Fermi velocity, volume per atom and density of crystals of two elements

Values: Fermi velocity, volume per atom and density of 11 crystals of two elements, obtained from PBE calculations run in Quantum ESPRESSO 7.5.

| crystal | mean Fermi velocity (×10⁵ m/s) | volume per atom (Å³) | density (g/cm³) |
|---|---|---|---|
| InSi (CsCl type) | 13.0 | 21.344 | 5.559 |
| MgPb (C2/m) | 9.2 | 26.698 | 7.199 |
| AlTl3 (P-6m2) | 8.6 | 28.322 | 9.383 |
| GaS (rock salt) | 8.3 | 18.304 | 4.617 |
| NbRe (Cmmm) | 6.9 | 16.287 | 14.229 |
| Al3Co (R-3m) | 5.3 | 14.353 | 4.046 |
| MnCu3 (P4/mmm) | 5.2 | 12.514 | 8.147 |
| AuPd (R-3m) | 5.0 | 16.609 | 15.166 |
| HfRh3 (Cu3Au type) | 4.2 | 15.361 | 13.167 |
| AlW3 (Immm) | 4.0 | 15.766 | 15.232 |
| MnCo (CsCl type) | 2.8 | 11.564 | 8.176 |

Of all entries, AlTl3 has the largest volume per atom, at 28.322 Å³, while MnCo has the smallest, at 11.564 Å³. The Fermi velocity mostly rises with the volume per atom: a larger volume per atom tends to come with a higher Fermi velocity. The trend fails for AlW3 against MnCu3. With the larger volume per atom (15.766 Å³ against 12.514 Å³), AlW3 has the lower Fermi velocity (4.0 ×10⁵ m/s against 5.2 ×10⁵ m/s).